### Point defects in crystals that contain aluminium: calculated distance to the site's neighbours, maximum gap near the Fermi level and substitution energy

This table collects PBEsol results for the distance to the site's neighbours, maximum gap near the Fermi level and substitution energy of 11 point defects in crystals that contain aluminium. I performed the calculations with VASP.

| crystal | crystal structure | defect | mean distance to neighbours (Å) | max. gap near the Fermi level (eV) | substitution energy (eV) |
|---|---|---|---|---|---|
| LaYAl2O6 | R32 | Pb-doped, cell of 40 atoms | 2.222 | 2.0 | 8.9 |
| AlN | wurtzite | Ge-doped, +2.4% biaxial strain in the (0001) plane, cell of 48 atoms | 2.286 | 1.8 | 7.7 |
| KAlSiO4 | P31c | Ge-doped, cell of 42 atoms | 1.744 | 4.3 | 3.7 |
| GaAlN2 | P3m1 | P-doped, cell of 36 atoms | 2.212 | 2.2 | 3.4 |
| ScAlGaN3 | I4mm | Cd-doped, cell of 30 atoms | 2.293 | 0.8 | 2.9 |
| Al2Ga3As2P3 | Cm | Ge-doped, cell of 30 atoms | 2.429 | 1.1 | 1.8 |
| AlInAsP | R3m | Sn-doped, cell of 28 atoms | 2.588 | 1.0 | 1.1 |
| Al2TeSe | – | Cl-doped, sheet, cell of 36 atoms | 2.592 | 1.2 | 0.9 |
| GaAlP2 | P3m1 | Se-doped, cell of 36 atoms | 2.520 | 1.4 | 0.5 |
| Ti2AlNi2Sb | R3m | Zr-doped, cell of 24 atoms | 2.775 | 0.5 | -0.2 |
| La2AlFeO6 | R-3 | Mg-doped, cell of 40 atoms | 2.009 | 0.3 | -3.6 |

In general, the maximum gap near the Fermi level is larger where the substitution energy is higher, although the trend is not strict. An exception: Cd-doped ScAlGaN3 has a higher substitution energy than Se-doped GaAlP2 (2.9 eV against 0.5 eV), yet its maximum gap near the Fermi level of 0.8 eV is smaller than the 1.4 eV of Se-doped GaAlP2. The tendency fails as well for Pb-doped LaYAl2O6 against Ge-doped KAlSiO4: the substitution energy is higher for Pb-doped LaYAl2O6 (8.9 eV vs. 3.7 eV), but the maximum gap near the Fermi level of Pb-doped LaYAl2O6 is smaller (2.0 eV vs. 4.3 eV). Defect energies are given for neutral defects, with atoms exchanged with the pure elements.